**Comparing density of states near the Fermi level and work function across sheets that contain sulfur**

To get a feel for how such data can be read, we start from a table of 12 sheets that contain sulfur. Their density of states near the Fermi level and work function were calculated with LDA in GPAW 26.7.0. Before these calculations, the crystal structures had already been relaxed with a different method, PBE+D3(BJ).

```
crystal	form	DOS within 0.2 eV of the Fermi level (states/eV per atom)	work function (eV)
TaS2	turned 180°, S over S	0.757	6.2
VS2	parallel, S over a deeper S	0.700	5.8
Ta2WS6	2 layers	0.545	6.2
ReMoSe2S2	2 layers	0.444	4.5
TaSnS4	2 layers	0.400	5.9
TaSnSe2S2	2 layers	0.389	5.6
ZrTaS4	4 layers	0.373	5.5
TaWMoS6	2 layers	0.360	6.1
Nb2SnS6	single layer	0.257	5.9
TaBiSe2S2	2 layers	0.237	5.8
ZrSnSe2S2	3 layers	0.206	6.3
GeSeS	2 layers	0.147	5.7
```

The density of states near the Fermi level and the work function do not seem to follow each other in any clear way for the crystals listed. Of all the crystals listed, TaS2 has the highest density of states near the Fermi level (0.757 states/eV per atom) and GeSeS the lowest (0.147 states/eV per atom). Averaged over the 5 crystals that contain selenium, the density of states near the Fermi level is 0.285 states/eV per atom. For all the other crystals, the average is 0.485 states/eV per atom.